Calculations with PBE+D3(BJ) in GPAW 26.7.0 supplied the minimum direct gaps of the 12 crystals of two elements shown in the table. The crystal structures were relaxed beforehand with r2SCAN. Unlike the other columns, the mean atomic mass derives from the formula rather than from the calculations.

```
crystal    structure  mean atomic mass (u)  minimum direct gap (eV)
BeF2          P6_222                 15.67                    8.254
KCl        rock salt                 37.27                    5.062
ZnO         P4_2/mnm                 40.69                    0.801
SnO2          P3_221                 50.24                    1.948
SnO2          P3_121                 50.24                    1.946
Sr3P4           Fdd2                 55.25                    1.063
In2O3           R-3c                 55.53                    1.242
MgTe        wurtzite                 75.95                    2.487
CdAs2         I4_122                 87.42                    0.893
CdSb2         Pna2_1                118.64                    0.626
CdTe     zinc blende                120.00                    0.696
HgTe          P3_121                164.09                    0.839
```

In most pairs of crystals, the one whose minimum direct gap is larger has the lower mean atomic mass. Take MgTe and ZnO. The minimum direct gap of MgTe is larger, 2.487 eV against 0.801 eV, but its mean atomic mass, 75.95 u, is higher than that of ZnO, 40.69 u.